Calculated band gaps of crystals that contain titanium

The table collects PW91 results from GPAW 26.7.0 for the band gaps of 8 crystals that contain titanium. A relaxation with PBEsol provides the crystal structures used here. Only the mean atomic mass derives from the formula itself, not from the calculations.

| crystal | mean atomic mass (u) | band gap (eV) |
|---|---|---|
| Ti3NbCo8 (P-4m2) | 59 | 0.000 |
| TiCoNiSi2 (I-4m2) | 44 | 0.000 |
| TiZn (CsCl type) | 57 | 0.000 |
| PbTiO3 (cubic perovskite) | 61 | 1.598 |
| SrTiO3 (cubic perovskite) | 37 | 1.911 |
| La4Ti3O12 (R-3) | 47 | 3.009 |
| ZrTiO4 (I4_1/a) | 34 | 3.203 |
| Ti3GeO8 (C2) | 29 | 3.414 |

In most cases, the crystal with the larger band gap has the lower mean atomic mass. The tendency does not hold for PbTiO3 and TiCoNiSi2. With a band gap of 1.598 eV, PbTiO3 exceeds TiCoNiSi2 (0.000 eV) in this respect, but its mean atomic mass of 61 u is higher than that of TiCoNiSi2, which is 44 u. Crystals that contain oxygen, 5 in number, reach a mean band gap of 2.627 eV, while the others reach 0.000 eV.

Compared with measurement, band gaps from PW91 are usually too small.